Crystals that contain oxygen: computed formation energy and band gap

The table lists the formation energy and band gap of 18 crystals that contain oxygen, which we calculate with mBEEF in VASP. Unlike the other columns, the mean atomic mass results from the formula alone.

```
crystal      structure  formation energy (eV/atom)  mean atomic mass (u)  band gap (eV)
MgZr2O5           Cmcm                      -3.564                    36            5.0
LaYSc2O6        P4/mmm                      -3.484                    41            3.1
SrTiO3          I4/mcm                      -3.443                    37            2.3
MgTi2O5           Cmcm                      -3.308                    25            3.3
HfNbO4         P-42_1m                      -3.199                    56            0.0
TiSiO4           I-4m2                      -3.038                    23            2.5
Sr2TiSnO6        Fm-3m                      -2.946                    44            3.6
MgTaVO6             Cm                      -2.834                    39            2.8
Sr2ZrRuO6         I4/m                      -2.831                    46            0.0
Ba2SrO3           Cmcm                      -2.813                    68            3.3
KNbO3              R3m                      -2.796                    36            3.3
MgV2O6            C2/m                      -2.681                    25            2.8
YAgO2             R-3m                      -2.579                    57            2.9
TiGeO4           I-4m2                      -2.557                    31            2.9
ZnSiO3             R3c                      -2.212                    28            4.6
Mn2AlAgO4        I-42m                      -2.012                    39            0.2
RuWO4           I4_1md                      -1.750                    58            0.3
Na2InH4ClO4     P4/nmm                      -1.485                    22            4.2
```

In this table the mean atomic mass and the formation energy show no clear relation. These calculations do not show whether all of these crystals can be made, and some of them exist only on paper.